### Computed lattice parameter a and effective hole mass across crystals of space group Imm2 that contain selenium

Calculations with PBE in the unnamed code provided the lattice parameter a and effective hole mass of 9 crystals of space group Imm2 that contain selenium, which are summarized in the table below.

| crystal | a (Å) | hole mass (mₑ) |
|---|---|---|
| Zn3CdHgSe5 | 4.172 | 0.1 |
| Cd5TeSe3S | 4.410 | 0.2 |
| ZnCd4Se5 | 4.305 | 0.2 |
| ZnCd2Se3 | 4.254 | 0.2 |
| Be3CdHgSe5 | 3.873 | 0.3 |
| Mg3CdHgSe5 | 4.321 | 0.4 |
| Sc2GeTe3Se | 5.804 | 0.4 |
| Mg5Hg2Te6Se | 4.593 | 0.5 |
| CdHgPb3Se5 | 4.630 | 1.7 |

The effective hole mass and the lattice parameter a tend to rise together: a larger effective hole mass usually comes with a larger lattice parameter a. An exception is found in Be3CdHgSe5 and Cd5TeSe3S. The effective hole mass is 0.3 mₑ for Be3CdHgSe5 and 0.2 mₑ for Cd5TeSe3S, so Be3CdHgSe5 has the larger effective hole mass, while its lattice parameter a, 3.873 Å, is smaller than that of Cd5TeSe3S, 4.410 Å. The 3 crystals that contain zinc have a mean effective hole mass of 0.2 mₑ, the others one of 0.6 mₑ.